The table lists 9 crystals of space group P4/mmm with their volume per atom, maximum atomic spin moment and formation energy, calculated with AM05 in VASP 6.6.1. Mean atomic masses are taken from the formulas, not from the calculations.

| crystal | volume per atom (Å³) | max. spin moment of an atom (μB) | mean atomic mass (u) | formation energy (eV/atom) |
|---|---|---|---|---|
| K2LiFeH6 | 11.4 | 2.050 | 14.70 | 0.03 |
| K2FeCuH6 | 10.9 | 1.786 | 20.36 | 0.07 |
| K2FeAgH6 | 11.8 | 1.885 | 24.80 | 0.06 |
| K2FeAuH6 | 12.0 | 1.915 | 33.71 | 0.01 |
| Co2Ni5Pt | 11.0 | 1.748 | 75.80 | -0.01 |
| FeNi5PdRe | 11.5 | 3.011 | 80.24 | 0.03 |
| MnFe2CoPt2 | 12.8 | 3.586 | 102.62 | -0.13 |
| Mn2Pd5Pt | 14.2 | 3.775 | 104.63 | -0.20 |
| FePt3 | 14.2 | 3.216 | 160.27 | -0.20 |

The volume per atom and the maximum atomic spin moment tend to increase together. K2FeAgH6 and K2LiFeH6 run against this. K2FeAgH6 has the larger volume per atom (11.8 Å³ against 11.4 Å³), but its maximum atomic spin moment, 1.885 μB, is smaller than the 2.050 μB of K2LiFeH6. The volume per atom of K2LiFeH6 (11.4 Å³) is close to that of FeNi5PdRe (11.5 Å³). Their maximum atomic spin moments, 2.050 μB and 3.011 μB, differ clearly. Split by whether they contain potassium, the crystals give mean maximum atomic spin moments of 1.909 μB (4 crystals) and 3.067 μB (the rest). The largest maximum atomic spin moment in the table is found for Mn2Pd5Pt (3.775 μB), the smallest for Co2Ni5Pt (1.748 μB).